A comparison of crystals that contain silicon by volume per atom and density

In the table I have put together the volume per atom and density of 17 crystals that contain silicon. I calculated every value myself in CP2K at the PBE level.

```
crystal        structure  volume per atom (Å³)  density (g/cm³)
Si9Pb                R3m                 22.19            3.441
TiSiC2              P3m1                 11.79            3.520
Si2GeSn            P-4m2                 25.08            4.098
TiSi3O8             Cmmm                  8.72            4.127
ZrSi4SnC4           Imm2                 13.33            4.614
Ti2NiSi3            C222                 13.97            4.728
SiGe5N8              I-4                 11.37            5.248
ZrTi3Si2Ge2           Pm                 16.35            5.540
NaIrSi3             I4mm                 17.09            5.818
Ni2SiGe           Pmn2_1                 13.11            6.907
TaNiSi2Ge2          F222                 14.97            8.153
PdRu3Si3Ge            Pm                 14.39            8.174
NbVW2Si4Ge4         Pmmm                 14.68            8.619
W2MoSi5Ge             Cm                 13.93            8.963
WSi2              I4/mmm                 13.63            9.748
Ni2Pd2PtRuSi3       Amm2                 13.41            9.777
TiPtSi              Pnma                 15.00           10.001
```

Comparing the density with the volume per atom, I did not see a consistent pattern in these crystals. The mean atomic mass divided by the volume per atom gives the density. If the mass is in u and the volume in Å³, the result times 1.6605 is the density in g/cm³. At the top of the range for volume per atom is Si2GeSn with 25.08 Å³, and at the bottom is TiSi3O8 with 8.72 Å³.